## Computed density and volume per atom across crystals with the diamond structure

Calculated with r2SCAN in the unnamed code, the density and volume per atom of 19 crystals with the diamond structure are collected in the table below.

\begin{tabular}{lrr}
\hline
crystal & density (g/cm³) & volume per atom (Å³) \\
\hline
Fe & 6.7 & 13.93 \\
Be & 1.0 & 15.00 \\
Cr & 5.4 & 16.05 \\
Ru & 8.5 & 19.83 \\
P & 2.6 & 19.94 \\
Si & 2.3 & 20.17 \\
Os & 15.0 & 20.99 \\
Mo & 7.1 & 22.53 \\
Pd & 7.5 & 23.58 \\
W & 12.6 & 24.27 \\
Ta & 10.8 & 27.81 \\
Sn & 5.6 & 35.39 \\
La & 6.3 & 36.85 \\
Mg & 1.0 & 40.17 \\
Sb & 4.8 & 41.81 \\
Br & 3.1 & 42.16 \\
Te & 4.6 & 45.65 \\
Bi & 7.3 & 47.37 \\
I & 3.5 & 59.84 \\
\hline
\end{tabular}

The volume per atom does not follow the density in any clear way here. Density is the mean atomic mass divided by the volume per atom. With mass in u and volume in Å³, multiplying by 1.6605 gives g/cm³.